Calculated Poisson's ratio and density of crystals that contain nitrogen

The table lists the Poisson's ratio and density of 8 crystals that contain nitrogen, calculated with LAK in VASP 6.6.1. The mean atomic mass in the table is fixed by the formula of each crystal, so no calculation is needed for it.

```
crystal  structure  mean atomic mass (u)  Poisson's ratio  density (g/cm³)
TaN      rock salt                    97            0.357             14.8
HfN      rock salt                    96            0.255             13.6
ScIn3N4      Pm-3m                    56            0.252              7.3
ZrN      rock salt                    53            0.247              7.0
GaN      rock salt                    42            0.242              7.2
ScInN2      P4/mmm                    47            0.237              6.3
TiN      rock salt                    31            0.223              5.3
Sc3InN4      Pm-3m                    38            0.217              5.3
```

There is a general trend in the table. When the density is higher, the Poisson's ratio is in most cases higher as well. The trend does not hold for GaN and ZrN. Although GaN has the higher density, 7.2 g/cm³ compared with 7.0 g/cm³, its Poisson's ratio of 0.242 is lower than that of ZrN, 0.247. Going down the group in the series TiN 0.223, ZrN 0.247, HfN 0.255, the Poisson's ratio rises without interruption.